Below are densities of states near the Fermi level of 16 crystals of three elements. We calculated them with GPAW at the PBEsol level. Structure relaxation was done separately, with PBE. Mean atomic masses were not calculated. They were taken from the formulas.

```
crystal    structure  DOS within 0.2 eV of the Fermi level (states/eV per atom)  mean atomic mass (u)
YZnIn           Imma                                                       0.82                  89.7
TiVSi2          Pmmm                                                       0.70                  38.7
HfTaO4         P-4m2                                                       0.67                  70.6
ZnCuS2        Pmc2_1                                                       0.66                  48.3
Nb3W4Mo         Cmm2                                                       0.63                 138.8
AlNiCu          P3m1                                                       0.56                  49.7
Al3Ni2Cu3      P-6m2                                                       0.49                  48.6
NaYBi         I4/mmm                                                       0.46                 107.0
Nb3CN2          Immm                                                       0.42                  53.1
BaZrTe3     P6_3/mmc                                                       0.40                 122.3
Au3BrCl2        Immm                                                       0.35                 123.6
Ta3NbC4         Cmmm                                                       0.34                  85.5
LaAl3Cu         I4mm                                                       0.28                  56.7
SiGe2Pb          R3m                                                       0.16                  95.1
Zr3HfC4         C2/m                                                       0.15                  62.5
Al3C2F         P-4m2                                                       0.14                  20.7
```

The density of states near the Fermi level ranges from 0.14 states/eV per atom for Al3C2F to 0.82 states/eV per atom for YZnIn. The mean atomic mass does not follow the density of states near the Fermi level in any obvious way.